Computed change in volume per atom and distance to the site's neighbours for point defects in crystals that contain arsenic

For 12 point defects in crystals that contain arsenic, the change in volume per atom and distance to the site's neighbours were calculated with PBEsol using VASP 6.6.1. The results are tabulated below.

```
crystal,crystal structure,defect,change in volume (%),mean distance to neighbours (Å)
BaNi2As2,I4/mmm,25% P,-1.782,2.2040
Al3AsP2,Imm2,11.1% S,-0.751,2.4523
GaIn3As4,R3m,8.33% Zn,-1.722,2.4561
In3SbAsP,Pm,"Si-doped, cell of 24 atoms",-0.570,2.5516
Ta2AsP,Imm2,5.56% Nb,0.021,2.5617
Ga2AsP,Cm,8.33% Sn,3.011,2.5753
AlGa2In2As5,R3m,"Sn-doped, cell of 30 atoms",0.831,2.6212
GaInSbAs,Pmm2,"25% Cd, −1.5% biaxial strain in the (001) plane",0.596,2.6766
AlGa2Sb2As,P3m1,"Te-doped, cell of 24 atoms",0.933,2.7365
TaAs2,C2/m,25% Nb,0.023,2.8394
GaIn2Sb2As,P3m1,8.33% Pb,1.100,2.8916
Ca2Mg4Bi3As,P3m1,8.33% In,0.850,3.2395
```

The table showed a tendency for the distance to the site's neighbours to be larger in crystals whose change in volume per atom was larger. Ga2AsP with 8.33% Sn and TaAs2 with 25% Nb were one exception. Although Ga2AsP with 8.33% Sn had the larger change in volume per atom (3.011 %, against 0.023 % for TaAs2 with 25% Nb), its distance to the site's neighbours of 2.5753 Å was smaller than the 2.8394 Å of TaAs2 with 25% Nb.